Oxygen-doped crystals that contain sulfur, calculated change in volume per atom and gap between filled and empty levels

The table below holds change in volume per atom and gap between filled and empty levels for 9 oxygen-doped crystals that contain sulfur. All values were calculated with PBEsol using the unnamed plane-wave code.

```
crystal       crystal structure                     defect  change in volume (%)  gap between filled and empty levels (eV)
AgSbS                      Pnma  O-doped, cell of 24 atoms                 -3.03                                     0.000
Cu2ZnSnS4                 I-42m  O-doped, cell of 32 atoms                 -2.48                                     0.022
CdAg2SnSe2S2               Fmm2  O-doped, cell of 32 atoms                 -2.44                                     0.000
Ag2HgSiSe2S2                 C2  O-doped, cell of 32 atoms                 -2.41                                     0.333
PdS                      P4_2/m  O-doped, cell of 32 atoms                 -2.24                                     0.000
CuBS2                     I-42d  O-doped, cell of 32 atoms                 -1.02                                     1.641
LiScS2                     R-3m  O-doped, cell of 52 atoms                 -0.69                                     1.435
Cu6Hg3As4S12                 R3  O-doped, cell of 25 atoms                 -0.69                                     0.281
CaCu2S2                   P-3m1  O-doped, cell of 45 atoms                  0.67                                     1.137
```

In most rows a larger gap between filled and empty levels goes with a larger change in volume per atom. O-doped Cu2ZnSnS4 and O-doped PdS go against the trend. Gap between filled and empty levels: 0.022 eV and 0.000 eV. Change in volume per atom: -2.48 % and -2.24 %, so the change in volume per atom of O-doped Cu2ZnSnS4 is smaller. O-doped CuBS2 and O-doped CaCu2S2 also go against the trend: O-doped CuBS2 has the larger gap between filled and empty levels (1.641 eV vs. 1.137 eV), but its change in volume per atom is smaller (-1.02 % vs. 0.67 %). Averaged over the 3 crystals that contain silver, the gap between filled and empty levels is 0.111 eV. Over the rest it is 0.753 eV.